Calculated values, r2SCAN in GPAW 26.7.0: lattice parameter a, density and minimum direct gap for 6 crystals of space group I-43m that contain selenium, one row per crystal.

| crystal | a (Å) | density (g/cm³) | minimum direct gap (eV) |
|---|---|---|---|
| VAg3Se4 | 6.9831 | 6.73 | 0.18 |
| Na3BiSe4 | 7.5400 | 4.60 | 0.39 |
| Na3VSe4 | 7.3416 | 3.66 | 0.88 |
| Na3PSe4 | 7.3113 | 3.53 | 1.52 |
| VTl3Se4 | 7.8080 | 6.84 | 1.82 |
| TaTl3Se4 | 7.9654 | 7.29 | 2.55 |

On the whole the lattice parameter a goes up with the minimum direct gap, with some exceptions. Compare Na3PSe4 and Na3BiSe4. The minimum direct gap of Na3PSe4 is larger (1.52 eV against 0.39 eV), and still its lattice parameter a is smaller (7.3113 Å against 7.5400 Å).